The table lists 8 crystals of space group Pm that contain boron with their formation energy, lattice parameter b and Young's modulus. All values were calculated with SevenNet-0 in SevenNet.

\begin{tabular}{lrrr}
\hline
crystal & formation energy (eV/atom) & b (Å) & Young's modulus (GPa) \\
\hline
GaIn2BAs4 & -0.032 & 3.88 & 51.9 \\
AlBSbAs & 0.086 & 3.73 & 72.3 \\
Al3BAs2P2 & -0.331 & 3.75 & 90.7 \\
B6Sb2AsP3 & -0.016 & 3.41 & 130.5 \\
MnFe2NiB4 & -0.380 & 3.00 & 207.4 \\
Fe2CoNiB4 & -0.371 & 3.02 & 208.0 \\
MnCo3B4 & -0.431 & 3.04 & 248.1 \\
Al5B3N8 & -1.098 & 2.93 & 276.1 \\
\hline
\end{tabular}

The Young's modulus and the lattice parameter b tend to move in opposite ways. A higher Young's modulus usually comes with a smaller lattice parameter b. MnFe2NiB4 and MnCo3B4 are a counterexample. With 248.1 GPa against 207.4 GPa, MnCo3B4 has the higher Young's modulus. But its lattice parameter b is larger: 3.04 Å, against 3.00 Å for MnFe2NiB4.